Elastic constant C44 and shear modulus of crystals of space group R3m: calculated values

The table lists 17 crystals of space group R3m together with their elastic constant C44 and shear modulus. All values were calculated with PET-OMat-S in UPET 0.3.1.

```json
[
  {"crystal": "Ti4CrFe2Ni", "C44 (GPa)": 79, "shear modulus (GPa)": 66.64},
  {"crystal": "GaBAsN", "C44 (GPa)": 65, "shear modulus (GPa)": 92.75},
  {"crystal": "LaZnFeO4", "C44 (GPa)": 59, "shear modulus (GPa)": 42.74},
  {"crystal": "Co2NiPtSi8", "C44 (GPa)": 45, "shear modulus (GPa)": 47.38},
  {"crystal": "TiNi2Cu", "C44 (GPa)": 40, "shear modulus (GPa)": 40.17},
  {"crystal": "NiCuTeSe", "C44 (GPa)": 39, "shear modulus (GPa)": 28.83},
  {"crystal": "Mn2CoAgSb2", "C44 (GPa)": 36, "shear modulus (GPa)": 31.06},
  {"crystal": "Al2In3SbAs4", "C44 (GPa)": 24, "shear modulus (GPa)": 26.12},
  {"crystal": "Al2BiP", "C44 (GPa)": 24, "shear modulus (GPa)": 27.00},
  {"crystal": "Be2Cd3S5", "C44 (GPa)": 22, "shear modulus (GPa)": 22.47},
  {"crystal": "Al2GaIn2Sb5", "C44 (GPa)": 20, "shear modulus (GPa)": 22.52},
  {"crystal": "Mg2Zn5Te6S", "C44 (GPa)": 15, "shear modulus (GPa)": 17.40},
  {"crystal": "Mg5TeSeS3", "C44 (GPa)": 15, "shear modulus (GPa)": 17.31},
  {"crystal": "Cd5Hg3Se4S4", "C44 (GPa)": 14, "shear modulus (GPa)": 15.89},
  {"crystal": "VInGeC", "C44 (GPa)": 12, "shear modulus (GPa)": 8.99},
  {"crystal": "MnHgTe2", "C44 (GPa)": 11, "shear modulus (GPa)": 12.47},
  {"crystal": "ZnPtP2", "C44 (GPa)": 5, "shear modulus (GPa)": 9.54}
]
```

A tendency appears when we sort by the shear modulus. As the shear modulus becomes higher, the elastic constant C44 mostly becomes higher. An example against the trend is GaBAsN compared with Ti4CrFe2Ni. With 92.75 GPa against 66.64 GPa, GaBAsN has the higher shear modulus. Its elastic constant C44, however, is lower: 65 GPa against 79 GPa. For Ti4CrFe2Ni the elastic constant C44 is 79 GPa, the highest value in the table. For ZnPtP2 it is 5 GPa, the lowest value. Of the crystals in the table, 4 contain nickel. Their average elastic constant C44 is 51 GPa. For the remaining crystals the average is 25 GPa.